The table holds 6 crystals of space group I4mm. It lists their densities of states near the Fermi level. SIESTA 5.4.2 was used to compute these with WC. The crystal structures were relaxed beforehand with PBE. Unlike the other values, the mean atomic mass is not computed. It comes from the formula alone.

| crystal | mean atomic mass (u) | DOS within 0.2 eV of the Fermi level (states/eV per atom) |
|---|---|---|
| WSiGe | 95 | 0.179 |
| GeAs | 74 | 0.267 |
| AlCuAg | 66 | 0.232 |
| ZrHfCrN3 | 61 | 0.307 |
| ZrNbCrN3 | 46 | 0.362 |
| TiNb2CN2 | 46 | 0.406 |

The density of states near the Fermi level mostly falls as the mean atomic mass grows. A few crystals may break this pattern. Compare GeAs with AlCuAg. The mean atomic mass is higher for GeAs, at 74 u against 66 u. The density of states near the Fermi level of GeAs, 0.267 states/eV per atom, is nevertheless higher than that of AlCuAg, 0.232 states/eV per atom. The highest density of states near the Fermi level belongs to TiNb2CN2, with 0.406 states/eV per atom. The lowest belongs to WSiGe, with 0.179 states/eV per atom. Among the crystals here, 3 contain nitrogen. For these, the density of states near the Fermi level averages 0.358 states/eV per atom. For all others it averages 0.226 states/eV per atom.

Calculations of this kind do not show whether all of these crystals can be made. Some exist only on paper.